**A table of elastic constant C12, elastic constant C11 and mean nearest-neighbour distance for crystals of three elements**

We used SevenNet with SevenNet-l3i5 to calculate the elastic constant C12, elastic constant C11 and mean nearest-neighbour distance of 13 crystals of three elements, and the table summarizes what came out.

```
crystal  structure  C12 (GPa)  C11 (GPa)  mean nearest-neighbour distance (Å)
Zr2TiZn       R-3m       90.3        123                                 2.95
InAgAu2      P-6m2       75.4         76                                 2.88
AgPd2Sn        R3m      128.2        174                                 2.76
Mg6Si2B      P-62m       46.0        104                                 2.61
ZrMoSe8       P422       22.1         58                                 2.57
Sc3CdC       Pm-3m       49.0        175                                 2.47
Sc3InN       Pm-3m       42.7        189                                 2.42
W5SiB2      I4/mcm      255.3        440                                 2.33
Li6SeC        R-3m       70.1         91                                 2.27
ZrTiO2         P-6      169.5        281                                 2.11
HfZnO3         R-3      143.8        261                                 2.05
VWC2         P-6m2      359.9        332                                 2.05
SiGe5N8       R-3m      136.1        456                                 1.93
```

There is a general tendency for the elastic constant C11 to be higher where the elastic constant C12 is higher. A counterexample is InAgAu2, whose elastic constant C12 (75.4 GPa) is higher than that of Sc3InN (42.7 GPa) but whose elastic constant C11 (76 GPa) is lower than the value for Sc3InN (189 GPa). A further case is Zr2TiZn compared with Sc3CdC: the elastic constant C12 of Zr2TiZn is higher (90.3 GPa against 49.0 GPa), and still its elastic constant C11 of 123 GPa is lower than the 175 GPa found for Sc3CdC. For the 3 crystals that contain silicon, the mean elastic constant C11 comes to 333 GPa, and for the rest it comes to 176 GPa. The elastic constant C11 is highest for SiGe5N8 (456 GPa) and lowest for ZrMoSe8 (58 GPa).